Here are 8 point defects in crystals that contain tin with their gap between filled and empty levels and maximum atomic spin moment, all calculated with revTPSS in VASP. I relaxed the crystal structures beforehand with PBEsol, a different method from the one behind these values.

| crystal | crystal structure | defect | gap between filled and empty levels (eV) | max. spin moment of an atom (μB) |
|---|---|---|---|---|
| SnPbTeSe | R3m | Te vacancy, cell of 27 atoms | 0.000 | 0.000 |
| SnSiO4 | P-42_1m | Nb-doped, cell of 24 atoms | 0.491 | 0.748 |
| Li8SnO6 | R-3 | 6.25% Pb | 0.244 | 0.276 |
| SiGe4SnN8 | C2/m | Ga-doped, cell of 28 atoms | 0.000 | 0.102 |
| Zn2SiSnO6 | P2_1/c | Ga-doped, cell of 40 atoms | 0.000 | 0.075 |
| Mg2GeSnO6 | R3 | Ge vacancy, cell of 39 atoms | 0.000 | 0.512 |
| SnC3O8 | C2 | Ga-doped, cell of 24 atoms | 0.509 | 0.305 |
| Mg2SiSnN4 | I-4 | Sn vacancy, cell of 31 atoms | 0.535 | 0.539 |

As a rule, though not a strict one, a crystal with a larger maximum atomic spin moment also has a larger gap between filled and empty levels. Compare the Ge vacancy in Mg2GeSnO6 with Li8SnO6 with 6.25% Pb. The maximum atomic spin moment is 0.512 μB for the Ge vacancy in Mg2GeSnO6 and 0.276 μB for Li8SnO6 with 6.25% Pb. The gap between filled and empty levels is 0.000 eV and 0.244 eV. So the Ge vacancy in Mg2GeSnO6 has the larger maximum atomic spin moment and yet the smaller gap between filled and empty levels.